For 11 cobalt-doped crystals, the change in volume per atom and distance to the site's neighbours were calculated with SevenNet-l3i5 using SevenNet. The results are given below.

| crystal | crystal structure | defect | change in volume (%) | mean distance to neighbours (Å) |
|---|---|---|---|---|
| Li2TaNbO6 | R3 | Co-doped, cell of 40 atoms | 0.53 | 2.1707 |
| BaCu2O2 | I4_1/amd | Co-doped, cell of 30 atoms | 0.48 | 1.8367 |
| Ni2Si3 | P6_3/mmc | Co-doped, cell of 30 atoms | −0.12 | 2.3384 |
| Fe3Ge | P6_3/mmc | Co-doped, cell of 24 atoms | −0.22 | 2.5630 |
| FeNi3B4 | Pm | Co-doped, cell of 32 atoms | −0.24 | 2.1332 |
| CuBiSeO | P4/nmm | Co-doped, cell of 32 atoms | −0.85 | 2.6028 |
| Si9Ge | Cm | Co-doped, cell of 30 atoms | −0.87 | 2.1820 |
| NiSi2 | fluorite | Co-doped, cell of 24 atoms | −0.88 | 2.3192 |
| Si5C | I-4m2 | Co-doped, cell of 54 atoms | −2.02 | 2.1894 |
| InGaZnO4 | R3m | Co-doped, cell of 28 atoms | −2.07 | 2.1113 |
| InP | zinc blende | Co-doped, cell of 32 atoms | −4.07 | 2.1726 |

At 2.6028 Å, the distance to the site's neighbours of Co-doped CuBiSeO is the largest in the set. That of Co-doped BaCu2O2, 1.8367 Å, is the smallest. No consistent relation between the distance to the site's neighbours and the change in volume per atom is apparent here. Although Co-doped Li2TaNbO6 and Co-doped InP differ little in distance to the site's neighbours, with 2.1707 Å and 2.1726 Å, the change in volume per atom is 0.53 % for Co-doped Li2TaNbO6 and −4.07 % for Co-doped InP.